# Maximum gap near the Fermi level, substitution energy, change in volume per atom and distance to the site's neighbours in point defects in crystals that contain oxygen, calculated values

The table lists the maximum gap near the Fermi level, substitution energy, change in volume per atom and distance to the site's neighbours of 6 point defects in crystals that contain oxygen, calculated with PBE in the unnamed plane-wave code.

```
crystal     crystal structure                      defect  max. gap near the Fermi level (eV)  substitution energy (eV)  change in volume (%)  mean distance to neighbours (Å)
MnSnO3                    R-3  Cr-doped, cell of 40 atoms                                0.27                    -0.809                 -2.44                            2.005
SnSiO4                   Cmmm  Ga-doped, cell of 24 atoms                                2.23                     0.502                 -1.97                            2.001
Zn2In2CdO6                R3m  Al-doped, cell of 44 atoms                                0.47                    -3.740                 -0.70                            1.832
GeO2                     C2/m   V-doped, cell of 36 atoms                                1.65                    -2.746                  0.49                            1.886
AlGa3O6                    R3  Zn-doped, cell of 40 atoms                                2.90                     2.886                  0.50                            2.102
Mg4Zn3O7                 C2/m  Cl-doped, cell of 42 atoms                                1.82                     4.642                  5.17                            2.429
```

Crystals with a higher substitution energy tend to have a larger maximum gap near the Fermi level, though not in every case. Cr-doped MnSnO3 has a higher substitution energy than Al-doped Zn2In2CdO6 (-0.809 eV against -3.740 eV). Its maximum gap near the Fermi level, at 0.27 eV, is nevertheless smaller than the 0.47 eV of Al-doped Zn2In2CdO6. The largest maximum gap near the Fermi level is found for Zn-doped AlGa3O6 and the smallest for Cr-doped MnSnO3, with 2.90 eV and 0.27 eV. Energies are for neutral defects and refer to the pure elements as the source and sink of atoms.